Work function and surface energy across films with (100) faces, as calculated

Quantum ESPRESSO 7.5 calculations at the PBEsol level supplied the work function and surface energy of the 8 films with (100) faces collected here.

```
crystal        crystal structure    film  work function (eV)  surface energy (J/m²)
WMo3C4(100)                 Imm2   7.2 Å                4.43                   3.84
NbVN2(100)                  Imm2   4.3 Å                3.86                   3.24
CoPd(100)                   Pmmn   9.2 Å                4.53                   2.13
ZrHfSi2(100)              Pmn2_1   5.6 Å                3.85                   2.05
LaIrSi3(100)                I4mm   4.3 Å                4.20                   1.52
Ca4SbAsO(100)               I4mm  11.4 Å                3.11                   0.91
CaCO(100)                   I4mm   9.0 Å                2.66                   0.57
CaLi2(100)                I4/mmm   9.5 Å                3.01                   0.55
```

In most rows, work function and surface energy move together: a larger work function usually comes with a higher surface energy. The rule does not hold for every pair. CoPd(100) has a larger work function than WMo3C4(100) (4.53 eV against 4.43 eV), yet a lower surface energy (2.13 J/m² against 3.84 J/m²). CaCO(100) has the smallest work function in the set, 2.66 eV, while that of CoPd(100) is the largest, at 4.53 eV. Averaged over the 3 crystals that contain calcium, the work function comes to 2.93 eV. For the others it is 4.17 eV.